**Table: lattice parameter a, Young's modulus and elastic constant C12 for crystals of space group P312 that contain oxygen**

This table lists the lattice parameter a, Young's modulus and elastic constant C12 of 11 crystals of space group P312 that contain oxygen. All values were calculated with MACE-MPA-0 in MACE.

| crystal | a (Å) | Young's modulus (GPa) | C12 (GPa) |
|---|---|---|---|
| CaMoSnO6 | 5.37 | 111.97 | 111.10 |
| InAg5BiO6 | 5.99 | 48.09 | 57.04 |
| LuTiSeO6 | 5.07 | 158.59 | 106.86 |
| LuTiSO6 | 4.84 | 189.81 | 98.02 |
| LaTiSO6 | 4.97 | 151.77 | 106.77 |
| InAg5PO6 | 5.53 | 103.62 | 101.57 |
| LuTiTeO6 | 5.25 | 169.57 | 119.66 |
| YTiSO6 | 4.89 | 170.23 | 101.25 |
| TaPbAsO6 | 5.22 | 108.66 | 99.04 |
| BaNbAsO6 | 5.23 | 100.46 | 94.96 |
| CaZrMoO6 | 5.38 | 100.81 | 105.63 |

Which crystal has the highest Young's modulus? It is LuTiSO6, at 189.81 GPa. The lowest belongs to InAg5BiO6, at 48.09 GPa. A rough rule holds in this set. A higher Young's modulus tends to come with a smaller lattice parameter a. Treat it as a tendency only. Here is a case that breaks the rule. CaMoSnO6 has a Young's modulus of 111.97 GPa, BaNbAsO6 one of 100.46 GPa. So the Young's modulus is higher for CaMoSnO6. Its lattice parameter a is 5.37 Å, though, and that is larger than 5.23 Å for BaNbAsO6. We see the same kind of exception for LuTiTeO6 and LaTiSO6. The Young's modulus is higher for LuTiTeO6 (169.57 GPa) than for LaTiSO6 (151.77 GPa). The lattice parameter a does not follow. It is larger for LuTiTeO6 (5.25 Å) than for LaTiSO6 (4.97 Å). Take the series LuTiSO6 189.81 GPa, LuTiSeO6 158.59 GPa, LuTiTeO6 169.57 GPa. One element is swapped for the next one down its group. The Young's modulus changes, but not in one direction. In this table, 5 crystals contain titanium. Their mean Young's modulus is 167.99 GPa. The remaining crystals average 95.60 GPa.

Not all of these crystals may be possible to make. Calculations of this kind do not show it, and some exist only on paper.